For each of 17 crystals that contain gallium, the density and volume per atom were calculated with PBEsol, using Quantum ESPRESSO, and are entered in the table. Whether every crystal here can be made is not something these calculations show. Some are purely on paper.

| crystal | structure | density (g/cm³) | volume per atom (Å³) |
|---|---|---|---|
| YGaSb2 | C222_1 | 6.796 | 24.567 |
| Ga2InN3 | Cmc2_1 | 6.521 | 12.575 |
| AlGaIn4N6 | P3m1 | 6.380 | 13.881 |
| Ga3SbN2 | P3m1 | 6.203 | 16.015 |
| Ga2In4As3N3 | P3m1 | 6.098 | 19.641 |
| Al2GaBi2P | Imm2 | 5.766 | 27.483 |
| GaInAs2 | I-42d | 5.489 | 25.288 |
| AlGaIn2Se6 | P-6m2 | 5.470 | 24.291 |
| Ga6Cu2AsP3Te4 | Fmm2 | 5.375 | 23.629 |
| Ga3PN2 | P-1 | 5.215 | 14.230 |
| Ga3In2As3P2 | Imm2 | 5.087 | 23.683 |
| Ti4AlGaC2 | P-6m2 | 4.808 | 13.478 |
| Cs2GaAuCl6 | Fm-3m | 4.757 | 26.013 |
| Al5GaSb6 | P-4m2 | 4.462 | 29.001 |
| Al3GaO6 | Pm | 4.380 | 9.351 |
| Ga2InBP4 | Pm | 4.278 | 18.873 |
| Al3Ga2AsP4 | R3m | 3.348 | 20.791 |

The volume per atom does not follow the density in any obvious way across these crystals. Mean atomic mass in u divided by volume per atom in Å³, times 1.6605, gives density in g/cm³.